This brief covers 10 crystals of space group P6_3/mmc. Their effective electron mass, effective hole mass and minimum direct gap, as listed in the table, were calculated with PBEsol in FLEUR. The mean atomic mass requires no calculation beyond the formula and is given for reference.

| crystal | electron mass (mₑ) | hole mass (mₑ) | minimum direct gap (eV) | mean atomic mass (u) |
|---|---|---|---|---|
| NaTaO2 | 3.14 | 0.632 | 1.346 | 59.0 |
| LiO | 0.90 | 2.788 | 2.148 | 11.5 |
| MgMoN2 | 0.59 | 0.407 | 1.643 | 37.1 |
| NaNbS2 | 0.54 | 0.638 | 1.411 | 45.0 |
| LiNbS2 | 0.52 | 0.581 | 1.607 | 41.0 |
| ScGaO3 | 0.37 | 1.083 | 3.004 | 32.5 |
| Al5C3N | 0.34 | 0.704 | 2.069 | 20.5 |
| NaLiS | 0.29 | 0.682 | 3.003 | 20.7 |
| Si | 0.27 | 0.264 | 0.974 | 28.1 |
| GaInO3 | 0.19 | 1.590 | 1.747 | 46.5 |

In terms of effective hole mass, LiO (2.788 mₑ) and Si (0.264 mₑ) mark the two ends of the range. A larger effective hole mass is, for the most part, accompanied by a larger minimum direct gap.

The tendency does not hold for GaInO3 and NaLiS. Although GaInO3 has a larger effective hole mass (1.590 mₑ, against 0.682 mₑ for NaLiS), its minimum direct gap of 1.747 eV is smaller than the 3.003 eV of NaLiS. A mean effective hole mass of 1.523 mₑ is found for the 4 entries that contain oxygen, as against 0.546 mₑ for the others.